Crystals that contain aluminium: formation energy, density and Debye temperature

The table below lists the formation energy, density and Debye temperature of 9 crystals that contain aluminium, all of which I calculated with PET-OMAD-S in UPET.

| crystal | structure | formation energy (eV/atom) | density (g/cm³) | elastic Debye temperature (K) |
|---|---|---|---|---|
| Ta6AlPt | Pm-3 | −0.31 | 16.045 | 301.52 |
| Al3GaIr4 | Im-3m | −0.79 | 14.192 | 373.11 |
| TiAl2Ru3 | P4/mmm | −0.71 | 8.331 | 486.07 |
| Al3Ir | P-6m2 | −0.27 | 7.433 | 296.39 |
| Al2HgTe4 | P-42m | −0.33 | 5.735 | 168.19 |
| LaSc2AlN4 | P2/m | −1.35 | 5.191 | 560.44 |
| Al2InSbAs2 | Imm2 | −0.25 | 4.623 | 267.22 |
| Al8Bi2SbAs5 | I-42m | −0.22 | 4.573 | 286.86 |
| AlGaSeS2 | Cm | −0.77 | 4.031 | 343.29 |

The highest Debye temperature in the table belongs to LaSc2AlN4 (560.44 K), the lowest to Al2HgTe4 (168.19 K). On the whole, the formation energy is lower where the Debye temperature is higher. Compare Al3Ir and Al2HgTe4. Although the Debye temperature of Al3Ir (296.39 K) is higher than that of Al2HgTe4 (168.19 K), the formation energy of Al3Ir (−0.27 eV/atom) is higher than that of Al2HgTe4 (−0.33 eV/atom).